Below are change in volume per atom and distance to the site's neighbours of 8 point defects in crystals that contain tin. They come from rev-vdW-DF2 calculations run in VASP.

| crystal | crystal structure | defect | change in volume (%) | mean distance to neighbours (Å) |
|---|---|---|---|---|
| SnSe2 | CdI2 type | Fe-doped, −1% biaxial strain in the (0001) plane, cell of 27 atoms | −5.84 | 2.42 |
| SnS2 | P6_3mc | 25% Se | −1.80 | 2.56 |
| SnPbSeS | P3m1 | P-doped, cell of 36 atoms | −2.06 | 2.73 |
| Sn2SeS3 | Cm | 16.7% As | −2.89 | 2.74 |
| HfSnSe4 | P-3m1 | Cl-doped, cell of 24 atoms | 0.35 | 2.81 |
| Cd2Sn2Se3S | Pm | 12.5% Ga | −0.41 | 2.90 |
| GeSnSeS | Pm | 25% Bi | 2.12 | 2.92 |
| BaSnO3 | cubic perovskite | 12.5% K | −0.14 | 2.99 |

The largest change in volume per atom belongs to GeSnSeS with 25% Bi. The smallest belongs to Fe-doped SnSe2. Where the distance to the site's neighbours is larger, the change in volume per atom is usually larger too. Sn2SeS3 with 16.7% As and SnS2 with 25% Se go against the tendency. The distance to the site's neighbours is larger for Sn2SeS3 with 16.7% As, at 2.74 Å against 2.56 Å. Its change in volume per atom is still smaller, at −2.89 % against −1.80 %.